## Results for point defects in crystals that contain tantalum: change in volume per atom, maximum gap near the Fermi level and distance to the site's neighbours

Below are the change in volume per atom, maximum gap near the Fermi level and distance to the site's neighbours of 10 point defects in crystals that contain tantalum. All values were calculated with r2SCAN using VASP.

| crystal | crystal structure | defect | change in volume (%) | max. gap near the Fermi level (eV) | mean distance to neighbours (Å) |
|---|---|---|---|---|---|
| TaAlO4 | Cmmm | Zn-doped, cell of 24 atoms | 2.523 | 2.6 | 2.07 |
| LiTaO3 | R3c | Pd-doped, cell of 40 atoms | 2.331 | 1.1 | 2.34 |
| K2TaSbO6 | P4/mmm | 8.33% N | 1.286 | 0.5 | 2.01 |
| TaNbN2 | Imm2 | 11.1% Zr | 0.599 | 0.6 | 2.28 |
| KTaO3 | cubic perovskite | 12.5% Pb | 0.524 | 2.7 | 2.80 |
| Ta2NbVO10 | Pm | 5% N | 0.506 | 0.5 | 2.02 |
| TaVO5 | Pmm2 | 10% N | 0.464 | 0.3 | 1.71 |
| SrTa2O6 | P4/mmm | Nb-doped, cell of 36 atoms | 0.003 | 2.5 | 1.99 |
| Ta2NbSbO10 | Cm | 5% N | -0.395 | 1.4 | 2.00 |
| La2TaNbO8 | C2 | Y-doped, cell of 24 atoms | -2.773 | 4.2 | 2.41 |

Of all entries, Zn-doped TaAlO4 has the largest change in volume per atom, at 2.523 %, and Y-doped La2TaNbO8 the smallest, at -2.773 %. There is no clear link between distance to the site's neighbours and change in volume per atom among these crystals.